**Table of bulk modulus and elastic constant C11 for crystals that contain ruthenium**

I ran PET-OMat-S calculations in UPET 0.3.1 for 7 crystals that contain ruthenium. The table gives their bulk modulus and elastic constant C11.

```
crystal             bulk modulus (GPa)  C11 (GPa)
Mn3RuTe8 (R-3)                    95.6        200
AlCoNiRu (F-43m)                 188.2        216
CrRu3Si4 (R3)                    192.3        349
Co2Rh2Ru (I4/mmm)                196.2        400
TiNb3Al4Ru8 (R-3m)               218.8        358
NiRu3 (P-6m2)                    262.7        467
RuW (P4/mmm)                     290.7        494
```

The bulk modulus of RuW is the highest here, 290.7 GPa. The bulk modulus of Mn3RuTe8 is the lowest, 95.6 GPa. Crystals with a higher bulk modulus mostly have a higher elastic constant C11 as well. It is a tendency, not a strict rule. TiNb3Al4Ru8 is one case that doesn't fit. Its bulk modulus of 218.8 GPa is higher than the 196.2 GPa of Co2Rh2Ru. Its elastic constant C11 of 358 GPa is lower than the 400 GPa of Co2Rh2Ru.